Calculation of ionisation energy, electron affinity and surface energy for films that contain beryllium

For 8 films that contain beryllium, the ionisation energy, electron affinity and surface energy were calculated with VASP at the PBEsol level. The results are given in the table.

```
crystal	crystal structure	film	ionisation energy (eV)	electron affinity (eV)	surface energy (J/m²)
Be3CdSeS3(11-20)	R3m	7.2 Å	5.7	3.425	0.26
MgBeHgS3(11-20)	P3m1	5.8 Å	5.9	3.733	0.34
LiBeAs(100)	P4/nmm	11.2 Å	4.2	3.014	0.69
BeF2(10-11)	P6_222	10.0 Å	8.9	2.717	0.69
BeGeAsP(11-20)	R3m	3.8 Å	5.6	4.452	0.71
MgBeO2(11-20)	P3m1	7.5 Å	5.3	1.881	0.72
ZnBeO2(110)	I-42d	9.0 Å	6.4	3.659	1.26
ZnBe3O4(110)	Amm2	3.9 Å	6.6	3.100	1.28
```

From the values obtained, no clear connection between the surface energy and the ionisation energy is found. Of all entries, BeF2(10-11) has the highest ionisation energy and LiBeAs(100) the lowest, with 8.9 eV and 4.2 eV respectively.